Calculations with PBE in VASP 6.6.1 give the Fermi velocities shown here. The set holds 16 crystals that contain molybdenum. The geometry was not relaxed here. That step used PBEsol beforehand. Mean atomic mass needs no calculation. The formula alone gives it.

| crystal | structure | mean Fermi velocity (×10⁵ m/s) | mean atomic mass (u) |
|---|---|---|---|
| WMo | Cmmm | 8.02 | 139.9 |
| WMo2 | CdI2 type | 7.63 | 125.2 |
| WMoN2 | P-3m1 | 7.42 | 77.0 |
| WMo | Imma | 7.16 | 139.9 |
| WMoN2 | P-6m2 | 6.34 | 77.0 |
| TaMoN2 | P-3m1 | 6.24 | 76.2 |
| NbMoN2 | P-3m1 | 6.15 | 54.2 |
| TiMoC2 | P-6m2 | 5.73 | 42.0 |
| NbMoN | P3m1 | 5.45 | 67.6 |
| NiMo3 | Cu3Au type | 5.26 | 86.6 |
| TiRu2Mo | P4/mmm | 4.38 | 86.5 |
| TiMoSi2 | P-6m2 | 4.09 | 50.0 |
| MoC | zinc blende | 3.83 | 54.0 |
| VMoN2 | P-6m2 | 3.75 | 43.7 |
| TiMoN2 | P-3m1 | 3.69 | 43.0 |
| Co3Mo | Cu3Au type | 2.51 | 68.2 |

At the top of the range is WMo (Cmmm), with the highest Fermi velocity: 8.02 ×10⁵ m/s. At the bottom is Co3Mo, with 2.51 ×10⁵ m/s. In most cases, the mean atomic mass is higher when the Fermi velocity is higher. This is a tendency, not a law. One exception is TiMoC2 compared with Co3Mo. The Fermi velocity of TiMoC2 is higher (5.73 ×10⁵ m/s against 2.51 ×10⁵ m/s). Its mean atomic mass, 42.0 u, is still lower than the 68.2 u of Co3Mo. A mean Fermi velocity of 7.31 ×10⁵ m/s holds for the 5 crystals that contain tungsten. The remaining crystals average 4.64 ×10⁵ m/s.